Listed below are the mean nearest-neighbour distance and surface energy of 9 films that contain molybdenum, as calculated in MACE with MACE-MPA-0.

| crystal | crystal structure | film | mean nearest-neighbour distance (Å) | surface energy (J/m²) |
|---|---|---|---|---|
| MoB(001) | Cmcm | 7.7 Å | 2.043 | 3.369 |
| NbWMo(100) | Fmm2 | 8.0 Å | 2.650 | 3.176 |
| V6Mo(11-20) | R-3 | 11.1 Å | 2.498 | 2.949 |
| WMo3(100) | C2/m | 4.4 Å | 2.623 | 2.677 |
| AlFeMo(100) | I4mm | 7.1 Å | 2.476 | 2.663 |
| Ta3Mo2(010) | Fmmm | 9.2 Å | 2.759 | 2.516 |
| TiMoC(100) | I-4m2 | 4.2 Å | 2.048 | 2.149 |
| MoSiC2(11-20) | R3m | 9.3 Å | 1.893 | 2.010 |
| Ti2AlMo(110) | Heusler | 8.9 Å | 2.667 | 1.956 |

Of the crystals in the table, Ta3Mo2(010) has the largest mean nearest-neighbour distance (2.759 Å) and MoSiC2(11-20) the smallest (1.893 Å). Within this table, the surface energy and the mean nearest-neighbour distance show no clear relation to each other.